Films with (100) faces: electron affinity, surface energy and band gap

The table lists the electron affinity, surface energy and band gap of 17 films with (100) faces, calculated with PBE in VASP.

| crystal | crystal structure | film | electron affinity (eV) | surface energy (J/m²) | band gap (eV) |
|---|---|---|---|---|---|
| Si3GeC2(100) | Imm2 | 6.5 Å | 4.7 | 1.377 | 0.36 |
| HfTiO4(100) | P2_1 | 4.9 Å | 4.6 | 1.108 | 2.72 |
| Zn2CdO3(100) | C2 | 5.1 Å | 4.4 | 0.815 | 1.02 |
| SiO2(100) | P4_2/mnm | 6.4 Å | 4.2 | 0.979 | 4.55 |
| Ga3SbAs2(100) | I-4m2 | 4.2 Å | 3.9 | 0.400 | 0.95 |
| ZnCd4Te5(100) | Imm2 | 9.2 Å | 3.9 | 0.199 | 1.43 |
| AlGa2Sb3(100) | Imm2 | 4.4 Å | 3.9 | 0.393 | 1.07 |
| Ga5Sb2As2P(100) | Imm2 | 4.2 Å | 3.8 | 0.398 | 1.29 |
| Zn5TeSe4(100) | I-4m2 | 6.2 Å | 3.8 | 0.313 | 1.54 |
| CuBiSeO(100) | P4/nmm | 7.9 Å | 3.8 | 0.353 | 0.49 |
| Al3PN2(100) | Imm2 | 10.0 Å | 3.7 | 1.072 | 1.72 |
| Al2GaP3(100) | I-4m2 | 3.9 Å | 3.7 | 0.661 | 2.22 |
| Pb3TeSe2(100) | Immm | 12.8 Å | 3.5 | 0.121 | 1.04 |
| Mg6SiGe2(100) | Immm | 9.1 Å | 3.5 | 0.745 | 0.34 |
| YZnAsO(100) | P4/nmm | 5.9 Å | 3.2 | 0.944 | 0.36 |
| Rb2S3(100) | Cmc2_1 | 15.1 Å | 3.1 | 0.190 | 1.36 |
| YAlGaN3(100) | P2_1 | 10.2 Å | 1.9 | 1.577 | 1.87 |

Si3GeC2(100) has the largest electron affinity in the table, at 4.7 eV, and YAlGaN3(100) the smallest, at 1.9 eV. Across the table, the surface energy and the electron affinity vary without a clear connection. The 4 crystals that contain aluminium have a mean electron affinity of 3.3 eV, the others 3.9 eV.